The table below lists volume per atom and minimum optical phonon frequency for 11 crystals of three elements, all calculated with r2SCAN+D4 in the unnamed code.

```
crystal           volume per atom (Å³)  min. optical phonon at Γ (cm⁻¹)
Ca2CdO3 (P-3m1)                   13.4                            111.7
Al3BP4 (P-43m)                    18.0                            166.6
Al3InAs4 (P-43m)                  23.9                             74.9
In2AsP (R3m)                      26.8                             48.4
AlGaO3 (R-3)                       9.0                            185.9
AlBiO3 (R-3)                      14.2                            110.7
KClO3 (P2_1/m)                    16.6                             56.8
CdHg3Te4 (P-4m2)                  35.0                             15.4
Zn4SeS3 (P3m1)                    20.1                             30.8
Al3BN4 (P-43m)                     9.2                            352.0
InB3As4 (P-43m)                   17.0                             81.1
```

In this set the minimum optical phonon frequency is highest for Al3BN4 (352.0 cm⁻¹) and lowest for CdHg3Te4 (15.4 cm⁻¹). Crystals with a larger volume per atom tend to have a lower minimum optical phonon frequency. Al3BP4 runs against this tendency: its volume per atom of 18.0 Å³ is larger than that of AlBiO3 (14.2 Å³), yet its minimum optical phonon frequency, 166.6 cm⁻¹, is higher than the 110.7 cm⁻¹ of AlBiO3.